Point defects in crystals that contain gallium compared by maximum shift of a host atom, outward shift of the neighbours and defect formation energy

The table below lists the maximum shift of a host atom, outward shift of the neighbours and defect formation energy of 10 point defects in crystals that contain gallium, as calculated with PET-OMat-S in UPET.

```
crystal      crystal structure                                                                       defect  max. shift of a host atom (Å)  mean outward shift of neighbours (Å)  defect formation energy (eV)
Sc2GaInN4                 Cmmm                                                 Ga vacancy, cell of 31 atoms                            0.2                                  0.18                         4.308
Ga5InP6                     Cm                                   Ga vacancy (site 3 of 3), cell of 35 atoms                            0.3                                 -0.14                         4.167
Ga3AsP2                  I-4m2                          Ga vacancy (next to 2 As and 2 P), cell of 29 atoms                            0.4                                 -0.24                         3.501
AlGa3SbAs2P                 Cm                                                  P vacancy, cell of 31 atoms                            0.8                                 -0.14                         3.079
Al2GaInSb4                P3m1                                                 In vacancy, cell of 31 atoms                            0.4                                 -0.39                         1.839
GaCuS2                  P4/mmm                   Cu-on-S antisite (next to 2 Cu and 4 Ga), cell of 32 atoms                            0.1                                 -0.04                         1.796
GaIn5Se6                     –                            In vacancy (site 4 of 5), sheet, cell of 35 atoms                            1.0                                 -0.66                         1.784
AlGaIn2Sb4               P-4m2                                          Sb-on-Ga antisite, cell of 32 atoms                            0.2                                  0.23                         1.229
Mg2GaIr4Sb                R-3m                                   Ir vacancy (8-fold site), cell of 31 atoms                            0.3                                 -0.12                         0.299
Al2GaN3                   P3m1  Al-on-Ga antisite, +2% biaxial strain in the (0001) plane, cell of 24 atoms                            0.1                                 -0.05                        -1.814
```

On the whole, the outward shift of the neighbours is smaller where the maximum shift of a host atom is larger, though the tendency is not without exceptions. An exception is the Ga vacancy in Sc2GaInN4: its maximum shift of a host atom is larger than that of the Al-on-Ga antisite in Al2GaN3 (0.2 Å against 0.1 Å), yet its outward shift of the neighbours is larger (0.18 Å against -0.05 Å).